We calculated the net spin moment per atom and volume per atom of 13 crystals of space group Pmmm. The method was PBEsol, and the program was VASP.

```
crystal,net moment per atom (μB),volume per atom (Å³)
Fe11NiPt4,1.91,12.314
ErHfC4,0.40,10.039
CoNiCuPt,0.67,11.942
AlFePtRh,0.94,13.507
FePt2Mo,0.00,14.116
Mn4Fe4CO,1.84,10.738
Fe2Co3Ni3,1.49,10.560
MnFePd2,0.00,13.484
SrCaTiRuO6,0.01,11.587
MnCoNiPt,1.09,11.860
TiCoCu2,0.07,11.914
MnInNiRh,1.14,14.226
CoNiPt2,0.80,12.873
```

Net spin moment per atom and volume per atom show no clear relation in this table. The 6 crystals that contain nickel have a mean net spin moment per atom of 1.18 μB. For the others, the mean is 0.47 μB.